The entries in the table are the longitudinal speed of sound, Young's modulus and linear thermal expansion coefficient at 300 K of 8 crystals that contain gold, computed with PBEsol in Quantum ESPRESSO 7.5.

| crystal | structure | longitudinal speed of sound (km/s) | Young's modulus (GPa) | linear thermal expansion at 300 K (×10⁻⁶/K) |
|---|---|---|---|---|
| BaAuSb | P6_3/mmc | 3.305 | 74.8 | 14.33 |
| Au3Rh | Cu3Au type | 3.685 | 94.8 | 11.86 |
| LiAu3 | Cu3Au type | 3.372 | 99.0 | 14.55 |
| AuPd | P4/mmm | 4.044 | 143.2 | 11.27 |
| Zr3Au | Pm-3n | 4.652 | 155.3 | 8.74 |
| Hf2Au | I4/mmm | 3.854 | 163.3 | 8.46 |
| Ta3Au | Pm-3n | 4.255 | 203.8 | 7.35 |
| TaAu | P4/mmm | 4.216 | 219.2 | 8.63 |

If the crystals are compared in pairs, the one with the larger linear thermal expansion coefficient at 300 K mostly has the lower Young's modulus. An exception is found in LiAu3 and BaAuSb, where the crystal with the larger linear thermal expansion coefficient at 300 K, LiAu3 (14.55 ×10⁻⁶/K against 14.33 ×10⁻⁶/K), has the higher Young's modulus, 99.0 GPa against 74.8 GPa.